We consider 9 crystals of space group Pm-3m that contain nitrogen. For each of them, density of states near the Fermi level and lattice parameter a were calculated with TPSS, using VASP.

| crystal | DOS within 0.2 eV of the Fermi level (states/eV per atom) | a (Å) |
|---|---|---|
| La3InN | 0.52 | 5.115 |
| In4CN3 | 0.34 | 4.718 |
| HfIn3N4 | 0.27 | 4.693 |
| Zr4CN3 | 0.29 | 4.620 |
| Sc4CN3 | 0.24 | 4.554 |
| Hf4CN3 | 0.26 | 4.554 |
| Ti4CN3 | 0.36 | 4.264 |
| V4CN3 | 0.77 | 4.122 |
| InNi3N | 0.39 | 3.850 |

- For La3InN the lattice parameter a is 5.115 Å, the largest value in the table. For InNi3N it is 3.850 Å, the smallest value.
- Now we compare the density of states near the Fermi level with the lattice parameter a. In this table, no clear relation between them can be seen.
- Take Ti4CN3 4.264 Å, Zr4CN3 4.620 Å, Hf4CN3 4.554 Å. From one member to the next, a single element is replaced by the one below it in its group. The lattice parameter a rises at some steps and falls at others.